Table of calculated minimum optical phonon frequency, elastic constant C12 and elastic constant C33: crystals of four elements

The values in this table come from PET-OMat-S calculations in UPET 0.3.1 and cover the minimum optical phonon frequency, elastic constant C12 and elastic constant C33 of 8 crystals of four elements.

| crystal | structure | min. optical phonon at Γ (cm⁻¹) | C12 (GPa) | C33 (GPa) |
|---|---|---|---|---|
| ScAl2GaN4 | P-42m | 201 | 128.48 | 237.18 |
| Na2CoNiAs2 | P-4m2 | 102 | 12.94 | 51.44 |
| Cu2SiSnP4 | I-4 | 91 | 76.18 | 106.49 |
| TaNbCN | P6_3mc | 74 | 148.46 | 514.48 |
| K4PdPtC4 | P-3m1 | 40 | 16.33 | 276.36 |
| GeSnPbC | P-4m2 | 40 | 38.19 | 77.33 |
| BeAg2SnSe4 | I-4 | 31 | 43.78 | 59.37 |
| InAu2PdSn | P3m1 | 31 | 103.92 | 113.30 |

The 4 crystals that contain tin have a mean minimum optical phonon frequency of 48 cm⁻¹, the others a mean of 104 cm⁻¹. We find no clear link between the elastic constant C12 and the minimum optical phonon frequency in this set.